We calculated transverse speed of sound, bulk modulus and volume per atom for 7 crystals of space group Pmm2. All values come from PET-OMat-S calculations carried out in UPET.

| crystal | transverse speed of sound (km/s) | bulk modulus (GPa) | volume per atom (Å³) |
|---|---|---|---|
| GaInAsP | 2.6 | 59.1 | 25.1 |
| ZnCdSeS | 2.2 | 54.4 | 24.8 |
| CuPdSnBi | 1.5 | 78.2 | 21.4 |
| In3Ni6CuAu2 | 2.0 | 117.9 | 16.4 |
| MnNiPd2 | 2.3 | 142.9 | 13.9 |
| CoMoSiGe | 2.4 | 178.5 | 13.3 |
| FeCoNi | 2.8 | 124.8 | 11.1 |

The volume per atom ranges from 11.1 Å³ for FeCoNi to 25.1 Å³ for GaInAsP. There is a general tendency for a larger volume per atom to go with a lower bulk modulus.

The comparison of GaInAsP with ZnCdSeS runs against the tendency: the volume per atom of GaInAsP is larger (25.1 Å³ against 24.8 Å³), whereas its bulk modulus is higher (59.1 GPa against 54.4 GPa). Of the crystals in the table, 3 contain nickel. Their mean volume per atom is 13.8 Å³, against 21.1 Å³ for the others.